## Density, band gap and volume per atom for a set of crystals of space group Cmc2_1

For this exercise we computed the density, band gap and volume per atom of 8 crystals of space group Cmc2_1 with PBEsol, using VASP 6.6.1, and collected the results in the following table.

| crystal | density (g/cm³) | band gap (eV) | volume per atom (Å³) |
|---|---|---|---|
| CuSi2N3 | 4.24 | 2.62 | 10.56 |
| TaNb2N5 | 7.16 | 0.84 | 12.66 |
| Ga2InSb3 | 5.63 | 0.00 | 30.45 |
| MgZnCd2O4 | 5.65 | 0.54 | 13.91 |
| NiS | 4.93 | 0.00 | 15.28 |
| Li2La2Si2Ge | 4.85 | 0.00 | 20.55 |
| Mg3Sn2O7 | 5.27 | 2.43 | 11.10 |
| WSbP | 10.36 | 0.00 | 17.98 |

The volume per atom ranges from 10.56 Å³ for CuSi2N3 up to 30.45 Å³ for Ga2InSb3. Crystals with a larger band gap tend to have a smaller volume per atom.